Mean nearest-neighbour distance, transverse speed of sound and elastic constant C33 for a set of crystals of space group R-3m

For 11 crystals of space group R-3m we calculated the mean nearest-neighbour distance, transverse speed of sound and elastic constant C33 with PET-OMAD-S, running UPET 0.3.1, and the results are summarised below.

\begin{tabular}{lrrr}
\hline
crystal & mean nearest-neighbour distance (Å) & transverse speed of sound (km/s) & C33 (GPa) \\
\hline
Sn2NCl & 2.614 & 1.803 & 137.32 \\
ZnPbTe2 & 2.948 & 1.495 & 81.06 \\
LiMoS2 & 2.459 & 2.972 & 128.03 \\
MgAg & 2.871 & 1.956 & 144.50 \\
Sn2TeS & 2.955 & 1.999 & 70.31 \\
KLaO2 & 2.555 & 3.792 & 284.40 \\
Sb4C3 & 2.254 & 2.244 & 75.93 \\
GaB12C2 & 1.689 & 7.560 & 524.70 \\
YSc3As4 & 2.736 & 3.141 & 133.41 \\
V2O3 & 1.758 & 2.899 & 39.63 \\
MgGeO2 & 2.189 & 4.759 & 358.44 \\
\hline
\end{tabular}

The transverse speed of sound ranges from 1.495 km/s for ZnPbTe2 to 7.560 km/s for GaB12C2. The transverse speed of sound generally runs against the mean nearest-neighbour distance: where one is larger, the other is usually lower. Compare KLaO2 and V2O3: 2.555 Å against 1.758 Å for the mean nearest-neighbour distance, but 3.792 km/s against 2.899 km/s for the transverse speed of sound, so the transverse speed of sound of KLaO2 is higher despite its larger mean nearest-neighbour distance. YSc3As4 and Sb4C3 are a further exception: YSc3As4 has the larger mean nearest-neighbour distance (2.736 Å against 2.254 Å), yet its transverse speed of sound is higher (3.141 km/s against 2.244 km/s).